### Table of defect formation energy and maximum shift of a host atom for a set of point defects in crystals that contain tin

This report covers 8 point defects in crystals that contain tin. Their defect formation energy and maximum shift of a host atom were obtained from PET-OMAD-S+D3(BJ) calculations carried out in UPET and are given in the following table.

```
crystal       crystal structure                                                                                         defect  defect formation energy (eV)  max. shift of a host atom (Å)
Si5SnC6                    P3m1                                                            Si-on-Sn antisite, cell of 48 atoms                        −3.205                            0.2
GeSnO4                     Cmmm                                                              Li interstitial, cell of 25 atoms                        −0.879                            0.2
GeSnSeS3                   C2/m                                                              Cu interstitial, cell of 25 atoms                        −0.273                            0.1
Si3Ge4Sn3                   R3m                                    Ge-on-Sn antisite (next to 1 Ge and 3 Si), cell of 30 atoms                        −0.185                            0.1
SnBiSbTe4                     –                                    Te vacancy (next to 3 Sb and 3 Sn), sheet, cell of 27 atoms                         1.767                            0.5
Si7SnC8                      Cm                                                      C vacancy (site 8 of 8), cell of 31 atoms                         1.905                            0.3
Sn2SeS3                      Cm  Sn vacancy (next to 5 S and 1 Se), +0.75% biaxial strain in the (100) plane, cell of 35 atoms                         3.196                            1.0
ZrPtSn2Se4S4                  –                                                            Sn vacancy, sheet, cell of 35 atoms                         3.354                            1.1
```

- A larger maximum shift of a host atom is, for the most part, accompanied by a higher defect formation energy.
- The comparison of the Si-on-Sn antisite in Si5SnC6 with the Cu interstitial in GeSnSeS3 runs against this tendency. Although the maximum shift of a host atom of the Si-on-Sn antisite in Si5SnC6 is larger, at 0.2 Å compared with 0.1 Å, its defect formation energy of −3.205 eV is lower than the −0.273 eV of the Cu interstitial in GeSnSeS3.
- For the 3 entries that contain sulfur, the mean defect formation energy amounts to 2.092 eV, as against −0.119 eV for the remainder.
- The highest defect formation energy in the table belongs to the Sn vacancy in ZrPtSn2Se4S4 (3.354 eV), the lowest to the Si-on-Sn antisite in Si5SnC6 (−3.205 eV).

The defect energies are stated for neutral defects, with atoms exchanged with the pure elements.